## Lattice parameter c, Young's modulus and transverse speed of sound calculated for crystals of space group Cmmm

For 7 crystals of space group Cmmm, we calculated the lattice parameter c, Young's modulus and transverse speed of sound with PET-MAD-S 1.6+D3(BJ), using UPET 0.3.1. The results are collected in the table below.

| crystal | c (Å) | Young's modulus (GPa) | transverse speed of sound (km/s) |
|---|---|---|---|
| NaBiS2 | 8.13 | 71.53 | 2.331 |
| SiSn2PbO8 | 6.27 | 260.26 | 3.696 |
| HfSiSn2O8 | 6.17 | 312.11 | 4.112 |
| SiGeSn2O8 | 5.99 | 328.43 | 4.514 |
| NbGaF8 | 5.61 | 79.50 | 2.822 |
| Rb2Ca2BrCl5 | 5.33 | 34.79 | 2.247 |
| K2Ca2BrCl5 | 5.30 | 19.10 | 1.774 |

Among these crystals, SiGeSn2O8 has the highest Young's modulus, 328.43 GPa, and K2Ca2BrCl5 the lowest, 19.10 GPa. The transverse speed of sound and the Young's modulus put the crystals in identical order, with no exceptions. Taking only the 3 crystals that contain oxygen, the mean Young's modulus comes to 300.27 GPa. Over all other entries it is 51.23 GPa.

The calculations say nothing about whether all of these crystals can be made, and several of them exist so far only on paper.